The table lists the densities of states near the Fermi level of 14 crystals that contain lead, as calculated with PW91 in FLEUR. Relaxation of the crystal structures had been carried out with PBEsol in advance. The mean atomic mass column follows directly from the formula, not from the calculations.

```
crystal    structure  DOS within 0.2 eV of the Fermi level (states/eV per atom)  mean atomic mass (u)
Ta3Nb3Pb2       Pmm2                                                      1.200                154.50
SrFePbBi      I4/mmm                                                      1.042                139.91
VPb3           Pm-3n                                                      0.787                168.14
Nb2PbS          Imm2                                                      0.723                106.27
Ca2Ga3Pb3      P-4m2                                                      0.424                113.87
Ca2Si3Pb3      P-4m2                                                      0.369                 98.25
Ca2Ge3Pb3      P-4m2                                                      0.357                114.96
ZrNbPb2O6     P4/mmm                                                      0.328                 69.45
LiAuPbN2       P-4m2                                                      0.295                 87.82
GaCu6Pb         Pmm2                                                      0.292                 82.27
SnPbNCl          R3m                                                      0.191                 93.84
GePb3C2         Imm2                                                      0.160                119.71
Ga2PbH2        P-3m1                                                      0.133                 69.73
ZnPbS2         P-6m2                                                      0.127                 84.17
```

The mean atomic mass mostly increases along with the density of states near the Fermi level. An exception is Ca2Si3Pb3: its density of states near the Fermi level is higher than that of GePb3C2 (0.369 states/eV per atom against 0.160 states/eV per atom), yet its mean atomic mass is lower (98.25 u against 119.71 u).

The density of states near the Fermi level ranges from 0.127 states/eV per atom for ZnPbS2 to 1.200 states/eV per atom for Ta3Nb3Pb2. For the 3 crystals that contain niobium, the density of states near the Fermi level averages 0.750 states/eV per atom. The remaining crystals average 0.380 states/eV per atom.